## Nitrogen interstitials and their calculated maximum atomic spin moment, maximum shift of a host atom and defect formation energy

The table below lists the maximum atomic spin moment, maximum shift of a host atom and defect formation energy of 11 nitrogen interstitials, all calculated with PBE in VASP.

<table>
<tr><th>crystal</th><th>crystal structure</th><th>defect</th><th>max. spin moment of an atom (μB)</th><th>max. shift of a host atom (Å)</th><th>defect formation energy (eV)</th></tr>
<tr><td>EuAl9Co2</td><td>P6/mmm</td><td>N interstitial, cell of 25 atoms</td><td>6.516</td><td>0.11</td><td>−0.840</td></tr>
<tr><td>Ge3N4</td><td>P31c</td><td>N interstitial, cell of 29 atoms</td><td>0.318</td><td>0.56</td><td>4.152</td></tr>
<tr><td>Fe</td><td>bcc</td><td>N interstitial, cell of 33 atoms</td><td>2.340</td><td>0.33</td><td>0.289</td></tr>
<tr><td>YN</td><td>zinc blende</td><td>N interstitial, cell of 33 atoms</td><td>0.230</td><td>1.00</td><td>4.803</td></tr>
<tr><td>InNi3</td><td>Cu3Au type</td><td>N interstitial, cell of 33 atoms</td><td>0.038</td><td>0.04</td><td>−0.750</td></tr>
<tr><td>Co3O4</td><td>Fd-3m</td><td>N interstitial, cell of 29 atoms</td><td>2.339</td><td>0.80</td><td>3.694</td></tr>
<tr><td>Al3InN4</td><td>P-43m</td><td>N interstitial, cell of 33 atoms</td><td>0.279</td><td>0.71</td><td>3.889</td></tr>
<tr><td>ZrO2</td><td>P4_2/mnm</td><td>N interstitial, cell of 25 atoms</td><td>0.441</td><td>0.72</td><td>4.370</td></tr>
<tr><td>Sc3InN4</td><td>I4/mmm</td><td>N interstitial, cell of 33 atoms</td><td>0.236</td><td>0.60</td><td>3.583</td></tr>
<tr><td>TiO2</td><td>P4_2/mnm</td><td>N interstitial, cell of 25 atoms</td><td>0.409</td><td>0.69</td><td>4.579</td></tr>
<tr><td>AlGa2N3</td><td>P3m1</td><td>N interstitial, cell of 37 atoms</td><td>0.407</td><td>0.61</td><td>4.134</td></tr>
</table>

The defect formation energy is highest for the N interstitial in YN, at 4.803 eV, and lowest for the N interstitial in EuAl9Co2, at −0.840 eV. In general, a larger maximum shift of a host atom goes along with a higher defect formation energy in this set. This is not without exceptions. The N interstitial in Co3O4, whose maximum shift of a host atom of 0.80 Å is larger than that of the N interstitial in Ge3N4 (0.56 Å), has a defect formation energy of 3.694 eV, which is lower than the 4.152 eV of the N interstitial in Ge3N4. Only neutral defects are treated, and the energies assume that atoms are exchanged with the pure elements.